## Crystals that contain cobalt: maximum zone-centre phonon frequency without LO shift and density

The table below lists 14 crystals that contain cobalt with their maximum zone-centre phonon frequency without LO shift and density, all of them calculated with MEAM in LAMMPS.

| crystal | structure | max. phonon at Γ, no LO shift (cm⁻¹) | density (g/cm³) |
|---|---|---|---|
| FeCo | WC type | 310 | 8.33 |
| Mn3Co2Ni7 | P2/m | 307 | 8.52 |
| MnCo3Ni | R3m | 276 | 8.58 |
| MnCo3 | Pmmm | 246 | 8.59 |
| FeCoNi6 | R-3m | 302 | 8.70 |
| CoCu | R-3m | 231 | 8.76 |
| FeCo7Ni8 | Fmmm | 304 | 8.79 |
| CoCu3 | Cmmm | 232 | 8.81 |
| CoCu2 | I4/mmm | 213 | 8.81 |
| CoCu4 | C2/m | 240 | 8.84 |
| CoNi3 | Cu3Au type | 317 | 8.88 |
| CoNi2 | C2/m | 305 | 8.88 |
| CoNi2 | CdI2 type | 278 | 8.90 |
| Co3Pd2 | R-3m | 319 | 10.16 |

Knowing the density of a crystal here doesn't tell you much about its maximum zone-centre phonon frequency without LO shift, since the two aren't related in any obvious way. For FeCo7Ni8 and CoCu3 the density barely differs (8.79 g/cm³, 8.81 g/cm³), whereas the maximum zone-centre phonon frequency without LO shift clearly does (304 cm⁻¹, 232 cm⁻¹).